Calculated values of formation energy and density of states near the Fermi level across crystals of space group Pmm2

For 9 crystals of space group Pmm2, the table reports the formation energy and density of states near the Fermi level. All entries come from LDA calculations that we run in Quantum ESPRESSO 7.5.

```
crystal,formation energy (eV/atom),DOS within 0.2 eV of the Fermi level (states/eV per atom)
Al2In2PN3,-0.63,0.081
ZrWN2,-1.35,0.084
Zr2HfMoN4,-1.78,0.382
NbMoN2,-1.18,0.382
Zr2HfTiSi4,-0.59,0.405
HfTa3Si4,-0.35,0.416
ZrTa3Si4,-0.36,0.452
In3Sb,0.04,0.462
CoAg5Sn2,0.09,0.547
```

The table spans density of states near the Fermi level values between 0.081 states/eV per atom, for Al2In2PN3, and 0.547 states/eV per atom, for CoAg5Sn2. The formation energy and the density of states near the Fermi level follow a common trend: where the formation energy is higher, the density of states near the Fermi level is usually higher too.

Compared with Zr2HfMoN4, Al2In2PN3 has a higher formation energy (-0.63 eV/atom against -1.78 eV/atom), yet a lower density of states near the Fermi level (0.081 states/eV per atom against 0.382 states/eV per atom), contrary to the trend. We split the table into the 4 crystals that contain nitrogen and the others. Their mean density of states near the Fermi level is 0.232 states/eV per atom and 0.456 states/eV per atom, respectively.